### The effective electron mass, effective hole mass and band gap of crystals of space group R3m from calculation

Listed in the table are the effective electron mass, effective hole mass and band gap of 9 crystals of space group R3m, computed with LDA using the FLEUR code. Keep in mind that a different method, r2SCAN+D3(BJ), was used to relax the crystal structures before these calculations were done. Unlike the other columns, the mean atomic mass needs no calculation of this kind, since it is fixed by the formula.

```json
[
  {"crystal": "In2SeS", "electron mass (mₑ)": 0.10, "hole mass (mₑ)": 0.194, "band gap (eV)": 0.4, "mean atomic mass (u)": 85},
  {"crystal": "BiSbTeSe2", "electron mass (mₑ)": 0.12, "hole mass (mₑ)": 0.295, "band gap (eV)": 0.5, "mean atomic mass (u)": 123},
  {"crystal": "CdPbTe2", "electron mass (mₑ)": 0.28, "hole mass (mₑ)": 0.390, "band gap (eV)": 0.5, "mean atomic mass (u)": 144},
  {"crystal": "Sb2TeSeS", "electron mass (mₑ)": 0.94, "hole mass (mₑ)": 0.297, "band gap (eV)": 0.7, "mean atomic mass (u)": 96},
  {"crystal": "GaSe", "electron mass (mₑ)": 0.10, "hole mass (mₑ)": 0.211, "band gap (eV)": 0.7, "mean atomic mass (u)": 74},
  {"crystal": "GaInS2", "electron mass (mₑ)": 0.15, "hole mass (mₑ)": 0.297, "band gap (eV)": 0.8, "mean atomic mass (u)": 62},
  {"crystal": "MoS2", "electron mass (mₑ)": 0.64, "hole mass (mₑ)": 0.732, "band gap (eV)": 0.8, "mean atomic mass (u)": 53},
  {"crystal": "WS2", "electron mass (mₑ)": 0.56, "hole mass (mₑ)": 0.666, "band gap (eV)": 1.0, "mean atomic mass (u)": 83},
  {"crystal": "Al2SeS", "electron mass (mₑ)": 0.46, "hole mass (mₑ)": 0.536, "band gap (eV)": 1.2, "mean atomic mass (u)": 41}
]
```

Crystals with a larger effective electron mass tend to have a larger effective hole mass as well, although the trend is not strict. Not every pair follows this pattern. Compare Sb2TeSeS and Al2SeS: Sb2TeSeS has the larger effective electron mass, 0.94 mₑ to 0.46 mₑ, and still its effective hole mass, 0.297 mₑ, is smaller than the 0.536 mₑ of Al2SeS.